## Crystals that contain cobalt: formation energy, mean nearest-neighbour distance and Young's modulus

Below are PBEsol results for 6 crystals that contain cobalt. The calculations were run in VASP and give the formation energy, mean nearest-neighbour distance and Young's modulus of each crystal.

```
crystal,formation energy (eV/atom),mean nearest-neighbour distance (Å),Young's modulus (GPa)
Zr4CoIr3Sb4 (P-43m),-0.92,2.6639,198.36
Hf2CoPd (Heusler),-0.48,2.7723,97.05
CoCuSn2 (P-3m1),-0.08,2.5480,125.41
NbCoPb (half-Heusler),-0.01,2.5883,175.49
Co2Mo (cubic Laves),-0.01,2.4405,355.86
CoMo2 (Fmmm),0.04,2.5290,231.56
```

Of all crystals listed, Hf2CoPd has the largest mean nearest-neighbour distance (2.7723 Å). Co2Mo has the smallest mean nearest-neighbour distance (2.4405 Å). In this table, the mean nearest-neighbour distance mostly falls as the Young's modulus rises. A few crystals may depart from this. The trend does not hold for Zr4CoIr3Sb4 and CoCuSn2. Zr4CoIr3Sb4 has a higher Young's modulus than CoCuSn2 (198.36 GPa and 125.41 GPa). Its mean nearest-neighbour distance of 2.6639 Å is still larger than the 2.5480 Å of CoCuSn2.